Table of distance to the site's neighbours and change in volume per atom for point defects in crystals that contain sulfur

For 9 point defects in crystals that contain sulfur we give the distance to the site's neighbours and change in volume per atom. All values were computed with r2SCAN+D3(BJ) using the unnamed code.

```
crystal   crystal structure                                            defect  mean distance to neighbours (Å)  change in volume (%)
LaGaS2O                Pbcm                        As-doped, cell of 40 atoms                             2.32                   4.2
SiS2                   Ibam                        Sb-doped, cell of 36 atoms                             2.48                   2.5
HfS3                 P2_1/m                        Te-doped, cell of 32 atoms                             2.84                   2.5
MoSeS                   R3m  11.1% Cl, −3% biaxial strain in the (0001) plane                             2.46                   0.1
GaS                    R-3m                                          7.14% Al                             2.33                   0.1
Cd4Te3S                Pmm2                        Ga-doped, cell of 32 atoms                             2.73                  -0.1
Zr3Se4S2              P-3m1                         P-doped, cell of 36 atoms                             2.56                  -0.9
ZrHfTiS6               P3m1                         N-doped, cell of 36 atoms                             2.06                  -2.1
Sb2AsS2                C2/m                        Mn-doped, cell of 30 atoms                             2.51                  -2.2
```

At 2.84 Å, the distance to the site's neighbours of Te-doped HfS3 is the largest in the table. That of N-doped ZrHfTiS6, 2.06 Å, is the smallest. The distance to the site's neighbours and the change in volume per atom appear unrelated for these crystals.